## Calculated values of maximum atomic spin moment and formation energy across crystals of two elements

Below we give the maximum atomic spin moment and formation energy for 13 crystals of two elements, as calculated with PBE in VASP. The mean atomic mass column reflects the composition only and is not a result of the calculations.

| crystal | structure | max. spin moment of an atom (μB) | formation energy (eV/atom) | mean atomic mass (u) |
|---|---|---|---|---|
| Ni5Au3 | I4/mmm | 0.6 | 0.12 | 111 |
| Co2Ir | C2/m | 1.7 | 0.05 | 103 |
| Ni2Rh3 | C2/m | 0.4 | 0.04 | 85 |
| NiAg | P4/mmm | 0.3 | 0.28 | 83 |
| Cu2Ru | antifluorite | 1.4 | 0.89 | 76 |
| Ni2Pd | I4/mmm | 0.7 | 0.03 | 75 |
| Co3Ru | C2/m | 1.4 | 0.15 | 69 |
| Nb3Co8 | C2/m | 0.9 | -0.09 | 68 |
| CrGa4 | Immm | 3.1 | 0.14 | 66 |
| Co3Cu5 | P-6m2 | 1.7 | 0.41 | 62 |
| Co5Cu | P-6m2 | 1.6 | 0.04 | 60 |
| FeCo3 | Pmm2 | 2.5 | 0.05 | 58 |
| Fe4P | P-43m | 1.9 | 0.52 | 51 |

Of all entries, CrGa4 shows the largest maximum atomic spin moment, at 3.1 μB, while NiAg shows the smallest maximum atomic spin moment, at 0.3 μB. A larger maximum atomic spin moment mostly goes with a lower mean atomic mass in this set. Co2Ir and Nb3Co8 illustrate a departure: the maximum atomic spin moment is 1.7 μB for Co2Ir and 0.9 μB for Nb3Co8, but the mean atomic mass of Co2Ir (103 u) is higher than that of Nb3Co8 (68 u). Averaged over the 4 crystals that contain nickel, the maximum atomic spin moment is 0.5 μB. The other crystals give a mean of 1.8 μB.